Calculated values of the band gaps are reported for 7 crystals that contain nitrogen. Quantum ESPRESSO was used throughout, with WC as the method. The atomic positions and cell parameters had been optimized with rev-vdW-DF2 before these calculations were performed. The mean atomic mass is included for reference and is derived from the chemical formula rather than from the calculations. The band gaps obtained with WC are usually underestimated relative to measurement.

\begin{tabular}{lrrr}
\hline
crystal & structure & band gap (eV) & mean atomic mass (u) \\
\hline
BN & P6\_3/mmc & 3.43 & 12.41 \\
B4AsN3 & P-6m2 & 0.33 & 20.02 \\
B4PN3 & P-6m2 & 0.28 & 14.53 \\
CuBiNCl & R3m & 0.27 & 80.50 \\
CuBiNF & R3m & 0.00 & 76.38 \\
AlGa3Sb2N2 & Cm & 0.00 & 63.46 \\
B4SbN3 & P-6m2 & 0.00 & 25.88 \\
\hline
\end{tabular}

Down the group, the band gap varies without a consistent direction: B4PN3 0.28 eV, B4AsN3 0.33 eV, B4SbN3 0.00 eV. On the whole, crystals with a larger band gap are found to have a lower mean atomic mass. Contrary to this tendency, CuBiNCl has a larger band gap than AlGa3Sb2N2 (0.27 eV against 0.00 eV), while its mean atomic mass is higher (80.50 u against 63.46 u).